**Effective hole mass and effective electron mass of crystals of space group Cm that contain phosphorus**

This table reports calculated effective hole mass and effective electron mass for 17 crystals of space group Cm that contain phosphorus. The calculations used r2SCAN in VASP 6.6.1.

| crystal | hole mass (mₑ) | electron mass (mₑ) |
|---|---|---|
| AlGa4InAs5P | 0.2 | 0.068 |
| Ga4In2As3P3 | 0.2 | 0.076 |
| In6AsP5 | 0.2 | 0.062 |
| Ga3InSbP3 | 0.2 | 0.106 |
| Al2In4SbP5 | 0.2 | 0.118 |
| AlIn3AsP3 | 0.2 | 0.102 |
| Al4In2SbAs3P2 | 0.2 | 0.139 |
| B3SbAsP | 0.2 | 0.291 |
| AlGaSbP | 0.3 | 0.232 |
| GaB3P4 | 0.3 | 0.326 |
| Al4In2P5N | 0.3 | 0.176 |
| AlGa2In2As4P | 0.3 | 0.066 |
| AlB3P4 | 0.3 | 0.347 |
| Al3GaPN3 | 0.4 | 0.247 |
| Al8In2SbAs4P5 | 0.4 | 0.342 |
| Al2InBP4 | 0.4 | 0.380 |
| Al6As3P2N | 0.4 | 0.236 |

Among the entries, the largest effective electron mass belongs to Al2InBP4, at 0.380 mₑ, and the smallest to In6AsP5, at 0.062 mₑ. A larger effective hole mass generally goes with a larger effective electron mass in this set. AlGa2In2As4P and B3SbAsP depart from this tendency. AlGa2In2As4P has the larger effective hole mass (0.3 mₑ against 0.2 mₑ), yet its effective electron mass (0.066 mₑ) is smaller than that of B3SbAsP (0.291 mₑ). Averaged over the 4 crystals that contain boron, the effective electron mass is 0.336 mₑ. For the remaining crystals, the mean is 0.152 mₑ.